Below are lattice parameter a and bulk modulus of 13 crystals of space group P4/mmm that contain sulfur. The values come from SevenNet-l3i5 calculations run in SevenNet.

| crystal | a (Å) | bulk modulus (GPa) |
|---|---|---|
| CaHfSO2 | 4.0800 | 113.21 |
| NbSF2 | 4.1775 | 96.50 |
| Zn2SeS | 3.7160 | 79.42 |
| K2TaNbS6 | 4.8686 | 75.25 |
| Mg3ZnSe2S2 | 5.3251 | 72.81 |
| Mg3ZnSe3S | 5.3925 | 68.90 |
| Cd2SeS | 3.9875 | 67.39 |
| SrCaCu2S4 | 4.5904 | 62.78 |
| GeSnS2 | 4.0043 | 59.57 |
| Cd4Te2SeS | 4.1786 | 58.15 |
| Zn4Te2SeS | 3.9190 | 57.37 |
| RbLaSn2S6 | 4.9683 | 55.00 |
| Hg4Te2SeS | 4.2271 | 49.57 |

Lattice parameter a ranges from 3.7160 Å for Zn2SeS to 5.3925 Å for Mg3ZnSe3S. The table gives no clear connection between bulk modulus and lattice parameter a. The series Zn4Te2SeS 3.9190 Å, Cd4Te2SeS 4.1786 Å, Hg4Te2SeS 4.2271 Å shows lattice parameter a increasing at every step down the group.